### Results for crystals that contain vanadium: basal-plane product of resistivity and mean free path and volume per atom

Using GPAW at the PBEsol level, we obtain the basal-plane product of resistivity and mean free path and volume per atom of 10 crystals that contain vanadium, listed in the table.

| crystal | structure | basal-plane product of resistivity and mean free path (×10⁻¹⁶ Ω m²) | volume per atom (Å³) |
|---|---|---|---|
| TiVGe2 | P4/mmm | 14.1 | 16.0 |
| HfVWC3 | P3m1 | 10.1 | 10.4 |
| NbVCS | R3m | 9.6 | 12.4 |
| V2GaC | R3m | 9.5 | 11.7 |
| TiVB2 | P4/mmm | 8.6 | 10.4 |
| VW2 | I4/mmm | 8.4 | 14.7 |
| V2Al | I4/mmm | 7.8 | 13.9 |
| V2Ga | I4/mmm | 7.5 | 13.6 |
| VMoC2 | R-3m | 6.0 | 9.5 |
| NbV3 | P4/mmm | 3.9 | 14.2 |

Comparing the basal-plane product of resistivity and mean free path with the volume per atom, we see no consistent pattern. The basal-plane product of resistivity and mean free path is largest for TiVGe2, at 14.1 ×10⁻¹⁶ Ω m², and smallest for NbV3, at 3.9 ×10⁻¹⁶ Ω m².